### Crystals of space group P-3m1, calculated volume per atom and formation energy

Calculated values (PBE+D3(BJ), VASP 6.6.1) of the volume per atom and formation energy are listed for 8 crystals of space group P-3m1.

```
crystal    volume per atom (Å³)  formation energy (eV/atom)
Ta4RuS8                   17.32                       -1.04
Mo2TeS3                   18.86                       -0.77
ZrPt4Se10                 20.80                       -0.57
NbSnSe4                   23.14                       -0.54
GeSn4Se10                 24.88                       -0.31
Ge3Se2S4                  20.29                       -0.26
In4PbTe7                  30.68                       -0.26
SiSn3Te8                  28.95                       -0.09
```

The volume per atom tends to be larger where the formation energy is higher. An exception: the formation energy of Ge3Se2S4 is higher than that of NbSnSe4 (-0.26 eV/atom against -0.54 eV/atom), but its volume per atom is smaller (20.29 Å³ against 23.14 Å³).

For the 3 crystals that contain sulfur, the volume per atom averages 18.82 Å³. For the remaining crystals it averages 25.69 Å³. In4PbTe7 has the largest volume per atom in the table, 30.68 Å³, and Ta4RuS8 the smallest, 17.32 Å³.